# Results for point defects in crystals that contain selenium, distance to the site's neighbours and change in volume per atom

Calculated distance to the site's neighbours and change in volume per atom are given for 10 point defects in crystals that contain selenium. The calculations were done with optPBE-vdW in VASP.

```
crystal     crystal structure                      defect  mean distance to neighbours (Å)  change in volume (%)
WMo2Te4Se2              P-6m2  Sb-doped, cell of 36 atoms                             2.77                 3.065
Mg2GaCuSe4              I-42m   I-doped, cell of 40 atoms                             2.89                 2.530
Mo4Se7S                   R3m   I-doped, cell of 24 atoms                             2.85                 2.287
ZnSe                 wurtzite  Sn-doped, cell of 36 atoms                             2.65                 1.704
SnSb4Se7                P-3m1  Br-doped, cell of 48 atoms                             3.16                 1.299
Ga4CdSb4Se                R3m  Bi-doped, cell of 40 atoms                             2.81                 1.297
Cu2ZnSnSe4              I-42m                      25% Ge                             2.52                -0.630
ZrSe2               CdI2 type  Cu-doped, cell of 27 atoms                             2.66                -1.384
SnSe2               CdI2 type  Si-doped, cell of 27 atoms                             2.56                -1.998
PtSe2               CdI2 type  Ru-doped, cell of 27 atoms                             2.52                -3.589
```

A tendency is seen between distance to the site's neighbours and change in volume per atom. Where the distance to the site's neighbours is larger, the change in volume per atom is mostly larger too. One exception is Br-doped SnSb4Se7 compared with Sb-doped WMo2Te4Se2: Br-doped SnSb4Se7 has the larger distance to the site's neighbours of the two (3.16 Å against 2.77 Å), yet its change in volume per atom is smaller (1.299 % against 3.065 %). Sn-doped ZnSe and Cu-doped ZrSe2 have nearly the same distance to the site's neighbours: 2.65 Å and 2.66 Å. Their change in volume per atom differs clearly, 1.704 % against -1.384 %.